The following table covers 7 crystals of space group P-6c2 that contain fluorine. The lattice parameter c, maximum atomic spin moment and formation energy given there were calculated in VASP 6.6.1 with PBE+U.

| crystal | c (Å) | max. spin moment of an atom (μB) | formation energy (eV/atom) |
|---|---|---|---|
| RbMnBe3F9 | 9.99 | 4.69 | -3.41 |
| CsZn3FeF9 | 11.17 | 3.79 | -2.64 |
| KZn3FeF9 | 11.43 | 3.79 | -2.62 |
| CsZn3CoF9 | 11.13 | 2.80 | -2.60 |
| CsZn3NiF9 | 11.08 | 1.84 | -2.60 |
| RbZn3NiF9 | 11.20 | 1.84 | -2.58 |
| KZn3NiF9 | 11.34 | 1.85 | -2.57 |

The mean maximum atomic spin moment is 1.84 μB for the 3 crystals that contain nickel, against 3.77 μB for the rest. There is a general tendency for the formation energy to be lower where the maximum atomic spin moment is larger. This does not hold for KZn3NiF9 and CsZn3NiF9. The maximum atomic spin moment of KZn3NiF9 is larger, at 1.85 μB against 1.84 μB, but its formation energy is higher, at -2.57 eV/atom against -2.60 eV/atom.